The table lists the Debye temperature, bulk modulus and longitudinal speed of sound of 11 crystals of space group P-43m, calculated with PBEsol in the unnamed code.

| crystal | elastic Debye temperature (K) | bulk modulus (GPa) | longitudinal speed of sound (km/s) |
|---|---|---|---|
| ScAl3N4 | 725.52 | 183.05 | 9.336 |
| MgBe7C4 | 1282.51 | 182.64 | 12.292 |
| Ti4Ni3PtGe4 | 435.51 | 161.56 | 5.923 |
| Ti4Co4Sb3As | 442.57 | 161.31 | 6.027 |
| ZrTi3Ni4Ge4 | 479.26 | 157.63 | 6.296 |
| ZrTi3Co4Sb4 | 418.05 | 154.51 | 5.802 |
| Ti4Pd3PtGe4 | 345.07 | 153.44 | 5.330 |
| Ga4PN3 | 534.30 | 146.57 | 6.803 |
| Al4As3P | 409.82 | 75.79 | 6.199 |
| Hg3PbS4 | 111.95 | 53.00 | 2.968 |
| TaCu3S4 | 282.57 | 45.13 | 3.989 |

In this set, the bulk modulus is highest for ScAl3N4 (183.05 GPa) and lowest for TaCu3S4 (45.13 GPa). On the whole, entries whose Debye temperature is higher also show a higher bulk modulus. Compare Ga4PN3 and Ti4Ni3PtGe4: Ga4PN3 has the higher Debye temperature, 534.30 K against 435.51 K, yet its bulk modulus of 146.57 GPa is lower than the 161.56 GPa found for Ti4Ni3PtGe4.